The table lists the formation energy and mean nearest-neighbour distance of 10 crystals of two elements, calculated with r2SCAN+D3(BJ)-ATM in the unnamed code. Unlike the other columns, the mean atomic mass follows directly from the formula.

| crystal | formation energy (eV/atom) | mean atomic mass (u) | mean nearest-neighbour distance (Å) |
|---|---|---|---|
| SiO2 (P3_221) | -3.0391 | 20.03 | 1.6111 |
| SnO2 (P3_221) | -1.4741 | 50.24 | 1.9455 |
| SnO2 (fluorite) | -1.6445 | 50.24 | 2.1901 |
| CeO2 (fluorite) | -3.7415 | 57.37 | 2.3502 |
| CuPd (R-3m) | -0.0739 | 84.98 | 2.6192 |
| PdPt (R-3m) | -0.0476 | 150.75 | 2.7556 |
| AgPd (R-3m) | -0.0808 | 107.15 | 2.8142 |
| InAu (NiAs type) | -0.2711 | 155.89 | 2.8195 |
| AuPd (R-3m) | -0.0756 | 151.69 | 2.8220 |
| AuSn (NiAs type) | -0.1409 | 157.84 | 2.8302 |

The largest mean nearest-neighbour distance in the table belongs to AuSn (2.8302 Å), the smallest to SiO2 (1.6111 Å). Crystals with a higher mean atomic mass tend to have a larger mean nearest-neighbour distance as well. PdPt runs against this trend: its mean atomic mass is higher than that of AgPd (150.75 u against 107.15 u), yet its mean nearest-neighbour distance, at 2.7556 Å, is smaller than the 2.8142 Å of AgPd. Down the group, the mean nearest-neighbour distance rises at every step: CuPd 2.6192 Å, AgPd 2.8142 Å, AuPd 2.8220 Å.